Using PBE as implemented in SIESTA, we obtain the volume per atom, lattice parameter c and density of 7 crystals of space group Ama2, shown in the table. The mean atomic mass follows from the formula alone and is not a result of the calculations. Volumes from PBE usually exceed measured values slightly, so the resulting densities are slightly too low.

| crystal | mean atomic mass (u) | volume per atom (Å³) | c (Å) | density (g/cm³) |
|---|---|---|---|---|
| SiGe | 50 | 22.47 | 7.9812 | 3.7 |
| Ni2CuSn | 75 | 13.60 | 5.3653 | 9.1 |
| Nb2VSn | 89 | 17.87 | 7.4279 | 8.3 |
| AuPd2Sn | 132 | 17.53 | 5.7465 | 12.5 |
| WMo | 140 | 16.28 | 7.1598 | 14.3 |
| TaW2Mo | 161 | 16.90 | 7.2521 | 15.8 |
| TaW | 182 | 17.52 | 7.3622 | 17.3 |

SiGe has the largest lattice parameter c in the table (7.9812 Å), and Ni2CuSn has the smallest lattice parameter c (5.3653 Å). The lattice parameter c mostly increases along with the volume per atom: a larger volume per atom usually comes with a larger lattice parameter c. The tendency does not hold for AuPd2Sn and TaW2Mo. With a volume per atom of 17.53 Å³, AuPd2Sn exceeds TaW2Mo (16.90 Å³) in this respect, but its lattice parameter c of 5.7465 Å is smaller than that of TaW2Mo, which is 7.2521 Å.